## Calculated density, mean nearest-neighbour distance and formation energy for crystals that contain nickel

Using VASP with PBE, we calculated the density, mean nearest-neighbour distance and formation energy for 17 crystals that contain nickel. The table shows what came out. Note for the mean atomic mass: it comes from the formula alone, not from the calculations.

| crystal | structure | density (g/cm³) | mean nearest-neighbour distance (Å) | mean atomic mass (u) | formation energy (eV/atom) |
|---|---|---|---|---|---|
| LiNiClO6 | P312 | 3.6 | 1.7675 | 21.9 | -0.238 |
| Co2Ni3Si10 | Immm | 4.9 | 2.3187 | 38.3 | -0.434 |
| NiAs2S6 | P-31m | 4.0 | 2.3709 | 44.5 | 0.223 |
| V6NiSi | Pm-3 | 6.3 | 2.4058 | 49.1 | -0.285 |
| Ti2NiCu | P4/nmm | 6.4 | 2.5607 | 54.5 | -0.228 |
| Ti4Ni3PtSi4 | P-43m | 6.2 | 2.4332 | 56.2 | -0.792 |
| MnFe4CoNi2 | P4/mmm | 8.1 | 2.4670 | 56.8 | 0.069 |
| Ni7IrSi6Ge2 | Pm | 7.4 | 2.3202 | 57.3 | -0.468 |
| CoNi5Ir2Si8 | Pm | 7.8 | 2.3085 | 60.1 | -0.557 |
| CoNiCu2 | P2/c | 8.9 | 2.4687 | 61.2 | 0.048 |
| GaNi2 | P6_3/mmc | 8.7 | 2.3984 | 62.4 | -0.326 |
| Y2MgNiCu | Cmmm | 5.1 | 2.7675 | 64.9 | -0.333 |
| FeCoNi9Pt | P4mm | 10.2 | 2.4839 | 69.8 | -0.046 |
| La2Al4Ni3Ag3 | Amm2 | 6.7 | 2.6442 | 73.8 | -0.393 |
| ZrNiGe2 | Pmn2_1 | 7.4 | 2.5071 | 73.8 | -0.451 |
| Ni3Pt | Fm-3m | 12.5 | 2.5187 | 92.8 | 0.043 |
| Zr2HfNi3Sn3 | Imm2 | 8.5 | 2.6496 | 99.2 | -0.673 |

The highest formation energy belongs to NiAs2S6 (0.223 eV/atom). The lowest formation energy belongs to Ti4Ni3PtSi4 (-0.792 eV/atom). Sorting by formation energy leaves the mean atomic mass without a clear pattern. Averaged over the 5 crystals that contain silicon, the formation energy is -0.507 eV/atom. For the rest it is -0.192 eV/atom.